The table that follows gathers 12 crystals with the Heusler structure together with their transverse speed of sound, lattice parameter a, Young's modulus and minimum optical phonon frequency. The values are not measured but calculated, with SevenNet-0 as implemented in SevenNet.

```
crystal  transverse speed of sound (km/s)  a (Å)  Young's modulus (GPa)  min. optical phonon at Γ (cm⁻¹)
TiTaW2                                1.6   6.41                 106.67                               38
TaW2Mo                                1.4   6.42                  93.96                               67
LiSc2Co                               2.1   6.47                  45.60                               73
Al2CoRh                               2.5   5.88                 121.11                              133
AlFeCo2                               2.9   5.70                 165.52                              178
TaWMo2                                1.8   6.41                 126.61                               74
TaNbW2                                1.4   6.49                  85.80                               25
MgFeCo2                               2.7   5.84                 135.41                              181
VCr2Sn                                1.0   6.09                  21.65                               46
NbWMo2                                1.9   6.41                 115.73                               58
Mn2FeIr                               1.9   5.92                 118.76                               96
FeCo2Pb                               1.4   6.08                  65.79                              139
```

Of the crystals in the table, AlFeCo2 has the highest Young's modulus, 165.52 GPa, and VCr2Sn the lowest, 21.65 GPa. Looking down the table, I see that the crystals with a higher Young's modulus mostly show a higher transverse speed of sound too. Consider TiTaW2 and LiSc2Co. The Young's modulus is 106.67 GPa for TiTaW2 and 45.60 GPa for LiSc2Co, so TiTaW2 has the higher Young's modulus. Its transverse speed of sound, however, is lower: 1.6 km/s, as against 2.1 km/s.